# Crystals with the half-Heusler structure, calculated lattice parameters a

The following values of lattice parameters a were calculated for 10 crystals with the half-Heusler structure with PBEsol, using VASP 6.6.1. The mean atomic mass in the table is taken from the chemical formula, not from the calculations.

<table>
<tr><th>crystal</th><th>mean atomic mass (u)</th><th>a (Å)</th></tr>
<tr><td>CoSiC</td><td>33.01</td><td>4.9601</td></tr>
<tr><td>KZnAs</td><td>59.80</td><td>6.7097</td></tr>
<tr><td>TiFeTe</td><td>77.10</td><td>5.8069</td></tr>
<tr><td>CaCuBi</td><td>104.20</td><td>6.5821</td></tr>
<tr><td>GaCuPt</td><td>109.45</td><td>5.7027</td></tr>
<tr><td>TiIrSb</td><td>120.62</td><td>6.1055</td></tr>
<tr><td>YAuSn</td><td>134.86</td><td>6.6366</td></tr>
<tr><td>ZrIrSb</td><td>135.07</td><td>6.2921</td></tr>
<tr><td>HfIrSb</td><td>164.16</td><td>6.2625</td></tr>
<tr><td>HgPtSn</td><td>171.46</td><td>6.4087</td></tr>
</table>

No consistent relation between the mean atomic mass and the lattice parameter a is apparent here. KZnAs shows the largest lattice parameter a, 6.7097 Å, while CoSiC shows the smallest lattice parameter a, 4.9601 Å. In the series TiIrSb 6.1055 Å, ZrIrSb 6.2921 Å, HfIrSb 6.2625 Å, one element is replaced by the next one down its group, but the lattice parameter a neither rises nor falls throughout.